Summary of maximum gap near the Fermi level and maximum atomic spin moment for point defects in crystals that contain oxygen

This table holds calculated maximum gap near the Fermi level and maximum atomic spin moment for 11 point defects in crystals that contain oxygen, obtained with DD-r2SCANH in the unnamed code. The geometries used here came from an earlier relaxation with r2SCAN.

```
crystal   crystal structure                        defect  max. gap near the Fermi level (eV)  max. spin moment of an atom (μB)
MgO2                   Pa-3     Y-doped, cell of 48 atoms                               5.919                              0.09
Ca2SnO4                Pbam     C-doped, cell of 56 atoms                               3.940                              1.25
CaTiGeO5               C2/c    Ta-doped, cell of 32 atoms                               3.756                              0.61
GeO2                   Pbcn    Nb-doped, cell of 24 atoms                               3.121                              0.56
BaNiO2                 Cmcm    Cu-doped, cell of 32 atoms                               3.091                              0.67
Ta2O5                  Cmmm     Y-doped, cell of 28 atoms                               3.050                              0.63
Ge2N2O               Cmc2_1    In-doped, cell of 40 atoms                               2.994                              0.66
SnO2                 rutile                       6.25% P                               2.528                              0.54
GaAgO2               Pna2_1    Zn-doped, cell of 32 atoms                               1.297                              0.31
Ag3SeNO3                R3c    Sn-doped, cell of 32 atoms                               1.110                              0.54
CaFeSeO                Pnma  Ca vacancy, cell of 31 atoms                               0.690                              3.67
```

The maximum gap near the Fermi level and the maximum atomic spin moment did not appear to be related in any clear way here.